Densities of crystals of space group P6/mmm

For 7 crystals of space group P6/mmm, the table gives the densities that PBE calculations in VASP yield. Unlike the other columns, the mean atomic mass comes from the formula alone, not from the calculations.

| crystal | mean atomic mass (u) | density (g/cm³) |
|---|---|---|
| Pt2Ir | 194 | 20.58 |
| Cd2Ir | 139 | 12.73 |
| TaH | 91 | 11.47 |
| KAl3Pb2 | 89 | 5.05 |
| SiGeTe2S2 | 70 | 3.84 |
| KTe2C4 | 49 | 3.87 |
| ScB2N3 | 18 | 3.88 |

Of all entries, Pt2Ir has the highest density, at 20.58 g/cm³, and SiGeTe2S2 the lowest density, at 3.84 g/cm³. The mean atomic mass and the density tend to rise together: a higher mean atomic mass usually comes with a higher density. Compare SiGeTe2S2 with ScB2N3: the mean atomic mass is 70 u for SiGeTe2S2 and 18 u for ScB2N3, while the density is 3.84 g/cm³ and 3.88 g/cm³. So the crystal with the higher mean atomic mass here has the lower density. Volumes from PBE usually come out slightly larger than measured ones, which makes the densities slightly too low.